The table lists the mean nearest-neighbour distance and formation energy of 14 crystals that contain tantalum. All values were calculated with r2SCAN in VASP.

```
crystal             mean nearest-neighbour distance (Å)  formation energy (eV/atom)
TaNb (CsCl type)                                   2.86                        0.00
Ta3NbP4 (P3m1)                                     2.41                       -0.18
TaAl7Rh3W (P312)                                   2.65                       -0.38
ZrTaNb2Si8 (C222)                                  2.57                       -0.48
Ta2Se5 (C2/m)                                      2.41                       -0.54
TaW3C2N2 (Cm)                                      2.19                       -0.55
Ta2ReMoP4 (P3m1)                                   2.47                       -0.69
ZrTa2C3 (Immm)                                     2.25                       -0.87
TaNb5N6 (R3)                                       1.97                       -0.95
TiTa2NbN4 (I-4m2)                                  2.17                       -1.30
TaPb2BiO6 (C2/m)                                   2.13                       -1.92
TaVIr2O8 (Cmm2)                                    1.93                       -1.95
Sr2ZrTaO6 (P4/mmm)                                 2.20                       -3.36
LuTaO4 (C2/m)                                      1.96                       -3.48
```

The table shows a tendency. A higher formation energy usually comes with a larger mean nearest-neighbour distance. An exception appears with TaNb5N6 and Sr2ZrTaO6. With -0.95 eV/atom, TaNb5N6 has the higher formation energy, while Sr2ZrTaO6 has -3.36 eV/atom. The mean nearest-neighbour distance of TaNb5N6, 1.97 Å, is smaller than the 2.20 Å of Sr2ZrTaO6. No crystal in the table exceeds the formation energy of TaNb, which is 0.00 eV/atom. None falls below that of LuTaO4, which is -3.48 eV/atom. Taken together, the 4 crystals that contain oxygen average -2.68 eV/atom in formation energy. The remaining crystals average -0.59 eV/atom.